## Crystals that contain beryllium: volume per atom and density

For 17 crystals that contain beryllium I ran LDA calculations in VASP 6.6.1. The table shows the resulting volume per atom and density. The mean atomic mass column comes straight from the chemical formula, not from the calculations.

```
crystal         structure  volume per atom (Å³)  density (g/cm³)  mean atomic mass (u)
Be3N2               P-3m1                  6.15              3.0                 11.01
Be3N2            P6_3/mmc                  6.59              2.8                 11.01
NaBeH3   cubic perovskite                  7.10              1.6                  7.01
Be2B         antifluorite                  7.64              2.1                  9.61
Be3Fe          Cu3Au type                  7.99              4.3                 20.72
Be5Pd               F-43m                  8.52              4.9                 25.25
Be5Au               F-43m                  9.07              7.4                 40.34
Be3Rh              I4/mmm                  9.14              5.9                 32.49
TiBeB               P-6m2                  9.31              4.0                 22.56
BeF2               P3_121                 10.05              2.6                 15.67
CaBeBC               P3m1                 11.50              2.6                 17.98
BeS             NiAs type                 11.80              2.9                 20.54
BeS             rock salt                 11.82              2.9                 20.54
Ti3Be            P6_3/mmc                 13.91              4.6                 38.15
LuBe            CsCl type                 17.03              9.0                 91.99
BeTe                 Imm2                 21.54              5.3                 68.31
BeSiSb2             P-4m2                 23.55              4.9                 70.15
```

- Crystals with a higher mean atomic mass mostly have a higher density as well, though not in every case.
- I'd point to CaBeBC and Be3N2 (P-3m1) as one exception. The mean atomic mass is 17.98 u for CaBeBC and 11.01 u for Be3N2 (P-3m1), while the density is 2.6 g/cm³ for CaBeBC and 3.0 g/cm³ for Be3N2 (P-3m1), so the density of CaBeBC is lower despite its higher mean atomic mass.
- The volume per atom explains it. For CaBeBC it is 11.50 Å³, compared with 6.15 Å³ for Be3N2 (P-3m1), and that more than makes up for the heavier atoms of CaBeBC.
- Of all the entries, LuBe comes out with the highest density (9.0 g/cm³), while the lowest density belongs to NaBeH3 (1.6 g/cm³).

LDA usually gives volumes slightly smaller than measured, so the densities come out slightly too high.